Calculated maximum atomic spin moment and gap between filled and empty levels of point defects in crystals that contain magnesium

We calculated the maximum atomic spin moment and gap between filled and empty levels of 17 point defects in crystals that contain magnesium with r2SCAN in VASP. The results are collected in the table.

| crystal | crystal structure | defect | max. spin moment of an atom (μB) | gap between filled and empty levels (eV) |
|---|---|---|---|---|
| MgZnCd2S4 | P3m1 | Mn-doped, cell of 32 atoms | 4.41 | 1.91 |
| Mg2GeO4 | spinel | Bi-doped, cell of 56 atoms | 0.17 | 0.58 |
| Mg4AsBr3Cl2 | P-62m | 12.5% Cu | 0.35 | 0.56 |
| MgZn3F8 | Immm | F vacancy (site 1 of 3), cell of 35 atoms | 0.13 | 0.43 |
| SrMg2N2 | P4mm | 25% Cu | 0.36 | 0.30 |
| MgCd2Te2Se | P3m1 | Bi-doped, cell of 24 atoms | 0.31 | 0.22 |
| Mg2InAgS4 | I-42m | 12.5% Bi | 0.32 | 0.20 |
| MgGaInO4 | R3m | Mg vacancy, cell of 27 atoms | 0.46 | 0.19 |
| MgTe | wurtzite | Li interstitial, cell of 37 atoms | 0.03 | 0.08 |
| MgGeO3 | R-3 | Cu-doped, cell of 40 atoms | 0.67 | 0.00 |
| MgSe | R3m | far pair of P dopants, cell of 24 atoms | 0.31 | 0.00 |
| MgRhF6 | R-3 | Sb-doped, cell of 32 atoms | 0.48 | 0.00 |
| MgO | rock salt | Cu-doped, cell of 54 atoms | 0.64 | 0.00 |
| Mg2SiSnO6 | R3 | Al-doped, cell of 70 atoms | 0.05 | 0.00 |
| Mg4SiSnO8 | F-43m | 12.5% P | 0.38 | 0.00 |
| Mg2ZnO3 | P-3m1 | H interstitial, cell of 25 atoms | 0.18 | 0.00 |
| CaMgF4 | P4/mmm | Sc-doped, cell of 24 atoms | 0.76 | 0.00 |

- Among these crystals, the maximum atomic spin moment is largest for Mn-doped MgZnCd2S4, at 4.41 μB, and smallest for the Li interstitial in MgTe, at 0.03 μB.
- No clear link between the gap between filled and empty levels and the maximum atomic spin moment is apparent in these data.
- Of the crystals in the table, 3 contain zinc. Their mean maximum atomic spin moment is 1.57 μB, while the others average 0.38 μB.